# Crystals of space group I4/mmm and their volume per atom and density

Below you'll find 12 crystals of space group I4/mmm with their volume per atom and density. These are calculated values. The method was PBE, run in the unnamed code. The mean atomic mass was not calculated. It is read off from the formula of each crystal. Measured volumes are usually slightly smaller than those from PBE. So the densities here are probably slightly too low.

```
crystal  volume per atom (Å³)  density (g/cm³)  mean atomic mass (u)
YRh4Ru2                 15.97            10.44                100.38
NaIr2                   21.73            10.38                135.81
Cd                      23.25             8.03                112.41
In2B                    19.73             6.75                 80.15
CdGe3                   20.58             6.66                 82.57
Ti2RuC3                 10.03             6.43                 38.81
SiGe4                   19.15             5.53                 63.72
MoSi3                   13.81             5.42                 45.05
SrI3                    38.12             5.10                117.08
As2O                    19.19             4.78                 55.28
Ti4C3                   11.55             4.67                 32.50
TiC2                     9.63             4.13                 23.96
```

The volume per atom of SrI3 is the largest here, 38.12 Å³. The volume per atom of TiC2 is the smallest, 9.63 Å³. Crystals with a larger volume per atom mostly have a higher mean atomic mass as well. It is a tendency, not a strict rule. In2B and YRh4Ru2 go against this. In2B has the larger volume per atom, 19.73 Å³ against 15.97 Å³. Yet its mean atomic mass is lower, 80.15 u against 100.38 u.